**Effective hole mass and volume per atom of crystals that contain lead**

For 8 crystals that contain lead I give here the effective hole mass and volume per atom. The values come from my own calculations with PBEsol, run in VASP. Mean atomic masses are taken from the formula of each crystal. They are not calculated results.

| crystal | structure | mean atomic mass (u) | hole mass (mₑ) | volume per atom (Å³) |
|---|---|---|---|---|
| Cs4SnPb3I12 | Im-3m | 140 | 0.09 | 48.5 |
| GePbBi2Te5 | P1 | 148 | 0.19 | 33.0 |
| NbAlPb2O6 | P4/mmm | 63 | 0.44 | 12.1 |
| Si4PbC5 | P3m1 | 38 | 0.61 | 11.7 |
| Sr2TiPbO6 | P4/mmm | 53 | 1.22 | 13.5 |
| Si5PbN8 | I-4 | 33 | 1.23 | 10.7 |
| CsPbBrCl2 | Pmn2_1 | 98 | 1.69 | 34.0 |
| ZnPbBi2O6 | R3 | 79 | 2.62 | 14.1 |

The largest volume per atom in the table belongs to Cs4SnPb3I12 (48.5 Å³), the smallest to Si5PbN8 (10.7 Å³). On the whole, the volume per atom is larger where the mean atomic mass is higher. GePbBi2Te5 has a higher mean atomic mass than Cs4SnPb3I12 (148 u against 140 u), yet its volume per atom is smaller: 33.0 Å³ against 48.5 Å³. A mean volume per atom of 13.2 Å³ for the 3 crystals that contain oxygen stands against a mean of 27.6 Å³ for all others.